We compute the band gaps of 10 crystals of space group P4/mmm with optB88-vdW, using CP2K 2026.2, and collect the results in the table below. A preceding relaxation with PBEsol provides the crystal structures used here. Unlike the other columns, the mean atomic mass is not a calculated result. It follows from the formula alone.

```
crystal     band gap (eV)  mean atomic mass (u)
GaAlN2               0.90                 31.18
LiCuCl2              1.37                 35.35
Na2TaNbO6            1.67                 41.58
LiAgCl2              2.14                 46.43
HfTiC2               0.00                 62.59
LiAuCl2              0.40                 68.70
TaNbC2               0.00                 74.47
Cs2AgSbBr6           0.00                 97.49
ZrHfGe2              0.00                103.74
TiTaRu2              0.00                107.74
```

The mean atomic mass and the band gap run in opposite directions: where the mean atomic mass is higher, the band gap is usually smaller. One exception is LiAgCl2: its mean atomic mass is higher than that of GaAlN2 (46.43 u against 31.18 u), yet its band gap is larger (2.14 eV against 0.90 eV).